# Maximum zone-centre phonon frequency without LO shift and bulk modulus for a set of crystals that contain aluminium

This entry collects calculated values of the maximum zone-centre phonon frequency without LO shift and bulk modulus for 12 crystals that contain aluminium. All calculations were carried out in UPET at the PET-OMAD-S level.

| crystal | max. phonon at Γ, no LO shift (cm⁻¹) | bulk modulus (GPa) |
|---|---|---|
| AlGaIn2Sb4 (P3m1) | 301 | 45 |
| AlIn3Sb2As2 (C2) | 325 | 50 |
| AlIn3As4 (P-43m) | 318 | 57 |
| AlInSe3 (R-3) | 305 | 71 |
| Al3Ga5As5N3 (P3m1) | 703 | 87 |
| Al3AsPN (P3m1) | 658 | 91 |
| Hf3NbAlSi3 (Pm) | 430 | 143 |
| Sc6AlInN8 (P-42m) | 671 | 146 |
| TiAl2Ru (F-43m) | 356 | 154 |
| ScAl6GaN8 (Pm) | 797 | 187 |
| Sc3AlInN5 (Cm) | 645 | 204 |
| YAl4N5 (Immm) | 785 | 218 |

Taken as a whole, the data suggest that a higher maximum zone-centre phonon frequency without LO shift is usually accompanied by a higher bulk modulus. Al3Ga5As5N3 and TiAl2Ru illustrate that the relation is not strict: Al3Ga5As5N3 has the higher maximum zone-centre phonon frequency without LO shift of the two (703 cm⁻¹ against 356 cm⁻¹), yet the lower bulk modulus (87 GPa against 154 GPa). The highest bulk modulus in the table belongs to YAl4N5 (218 GPa), the lowest to AlGaIn2Sb4 (45 GPa). For the subset of 3 crystals that contain scandium, the average bulk modulus amounts to 179 GPa, whereas the other crystals give an average of 102 GPa.